For 9 films that contain titanium, the table shows work function, mean nearest-neighbour distance, density of states near the Fermi level and surface energy. These are results of PBEsol calculations run in the unnamed plane-wave code.

```
crystal           crystal structure    film  work function (eV)  mean nearest-neighbour distance (Å)  DOS within 0.2 eV of the Fermi level (states/eV per atom)  surface energy (J/m²)
Ti4Al3(0001)                 P6_3/m   6.7 Å                 4.4                                2.730                                                        1.2                    1.9
TiSi(001)                      Pnma   5.0 Å                 4.4                                2.455                                                        1.2                    2.6
TiVSi2Ge2(110)                 F222  10.3 Å                 4.2                                2.495                                                        0.7                    2.2
TiNbCN(11-20)                   R3m   4.6 Å                 3.9                                2.077                                                        0.5                    3.3
Hf2TiNbC4(010)                 C2/m   4.8 Å                 3.8                                2.167                                                        0.5                    3.9
Ti3SeS2(010)                     Cm   8.2 Å                 3.7                                2.419                                                        0.8                    1.8
TiV3Al2C2(11-20)               P3m1   7.3 Å                 3.7                                2.135                                                        0.7                    3.0
TiTa2Nb2N5(100)                C2/m   6.9 Å                 3.3                                2.064                                                        0.4                    2.0
Ti2BC(100)                   P2_1/m   4.4 Å                 3.3                                2.005                                                        0.5                    1.9
```

The tendency is for the work function to be larger in crystals whose mean nearest-neighbour distance is larger. Ti3SeS2(010) goes against this. Its mean nearest-neighbour distance is larger than that of TiNbCN(11-20) (2.419 Å against 2.077 Å), yet its work function is smaller (3.7 eV against 3.9 eV).